**The electron affinity, ionisation energy, surface energy and band gap of films that contain arsenic**

Calculations with r2SCAN in GPAW 26.7.0 give the electron affinity, ionisation energy, surface energy and band gap of 14 films that contain arsenic, collected in the table.

```
crystal,crystal structure,film,electron affinity (eV),ionisation energy (eV),surface energy (J/m²),band gap (eV)
AlInAs2(11-20),R3m,4.2 Å,3.6,5.7,0.549,2.099
Al4As3P(010),Cm,4.0 Å,3.6,6.0,0.688,2.405
Ga2SbAs(11-20),P3m1,4.2 Å,3.7,5.5,0.436,1.804
GaAs(11-20),wurtzite,10.2 Å,3.8,5.4,0.627,1.602
GaAlAs2(100),Pmn2_1,8.0 Å,4.0,5.5,0.778,1.432
BaRu2As2(101),I4/mmm,3.9 Å,4.1,4.3,1.279,0.183
AlAs(110),zinc blende,8.0 Å,4.1,5.7,0.849,1.533
CaAgAs(11-20),P6_3/mmc,6.6 Å,4.2,4.5,0.947,0.343
AlGa2As3(100),Imm2,10.0 Å,4.2,5.3,0.773,1.125
Al2GaSb2As(010),Imm2,19.1 Å,4.2,5.0,0.675,0.789
InAs(001),Pa-3,11.3 Å,4.4,5.0,0.469,0.607
MgSiAs2(110),I-42d,6.3 Å,4.6,5.3,0.748,0.611
Al2SbAs(11-20),R3m,6.3 Å,4.9,5.3,0.728,0.400
PdAs2O6(11-20),P-31m,9.8 Å,6.3,6.8,0.884,0.449
```

A larger band gap mostly goes with a smaller electron affinity. The trend does not hold for MgSiAs2(110) and BaRu2As2(101). Although the band gap of MgSiAs2(110) is larger (0.611 eV versus 0.183 eV), its electron affinity, 4.6 eV, is larger than that of BaRu2As2(101), 4.1 eV. The largest band gap belongs to Al4As3P(010) (2.405 eV), the smallest to BaRu2As2(101) (0.183 eV).